### Effective hole masses for a set of crystals that contain silicon

The table lists the effective hole masses of 10 crystals that contain silicon, calculated with MS2 in GPAW. Unlike the other columns, the mean atomic mass is fixed by the chemical formula.

| crystal | hole mass (mₑ) | mean atomic mass (u) |
|---|---|---|
| SiO2 (P4_12_12) | 1.97 | 20.0 |
| SiGe2SnO8 (P-1) | 1.37 | 35.0 |
| TiSiO4 (Cmmm) | 1.75 | 23.3 |
| ZnSiAs2 (I-42d) | 0.20 | 60.8 |
| SiGe (wurtzite) | 0.22 | 50.4 |
| SiSn (zinc blende) | 0.14 | 73.4 |
| SiGe (zinc blende) | 0.19 | 50.4 |
| SiC (P6_3mc) | 0.61 | 20.0 |
| SiC (zinc blende) | 0.49 | 20.0 |
| SiSn (wurtzite) | 0.16 | 73.4 |

Highest value of effective hole mass: SiO2, 1.97 mₑ. Lowest value: SiSn (zinc blende), 0.14 mₑ. In most cases, a crystal whose mean atomic mass is higher has a smaller effective hole mass. Compare SiGe2SnO8 with SiC (zinc blende): the mean atomic mass is 35.0 u and 20.0 u, so SiGe2SnO8 has the higher mean atomic mass. The effective hole mass of SiGe2SnO8 (1.37 mₑ) is nevertheless larger than that of SiC (zinc blende) (0.49 mₑ).